**Calculated densities of states near the Fermi level of crystals that contain sulfur**

For 8 crystals that contain sulfur, the densities of states near the Fermi level given below were obtained from rev-vdW-DF2 calculations carried out in VASP. Prior to these calculations, all structures were relaxed with r2SCAN+D3(BJ). The mean atomic mass is not a result of the calculations but follows directly from the chemical formula.

| crystal | structure | DOS within 0.2 eV of the Fermi level (states/eV per atom) | mean atomic mass (u) |
|---|---|---|---|
| ReTeS | R3m | 0.78 | 115.29 |
| SnTeS | R3m | 0.64 | 92.79 |
| ReWS4 | P-6m2 | 0.61 | 83.05 |
| HfWS4 | P-6m2 | 0.22 | 81.76 |
| ReMoSeS3 | Pm | 0.52 | 76.22 |
| TiSnSe3S | P3m1 | 0.13 | 72.59 |
| NbWS4 | P-6m2 | 0.45 | 67.50 |
| Ti3SeS5 | R3 | 0.19 | 42.54 |

Density of states near the Fermi level and mean atomic mass are positively correlated in this set: crystals whose density of states near the Fermi level is higher mostly have a higher mean atomic mass. This does not apply to every pair. ReMoSeS3 has a higher density of states near the Fermi level than HfWS4 (0.52 states/eV per atom and 0.22 states/eV per atom) and nevertheless a lower mean atomic mass (76.22 u and 81.76 u).